We calculate the band gaps of 11 crystals of two elements with HSE06, using VASP, and collect the results in the table below. Unlike the other columns, the mean atomic mass comes directly from the formula rather than from the calculations.

| crystal | structure | mean atomic mass (u) | band gap (eV) |
|---|---|---|---|
| KBr | P6_3/mmc | 59.5 | 5.30 |
| KI | P6_3/mmc | 83.0 | 4.73 |
| GaAs | CsCl type | 72.3 | 0.00 |
| SnTe | P6_3/mmc | 123.2 | 0.73 |
| KCl | P6_3/mmc | 37.3 | 6.01 |
| CsBr | rock salt | 106.4 | 5.46 |
| SnSe2 | R3m | 92.2 | 0.00 |
| RbBr | P6_3/mmc | 82.7 | 5.17 |
| TaF3 | ReO3 type | 59.5 | 0.00 |
| BeTe | rock salt | 68.3 | 0.00 |
| CsCl | R3m | 84.2 | 6.32 |

Knowing the band gap of a crystal here says little about its mean atomic mass.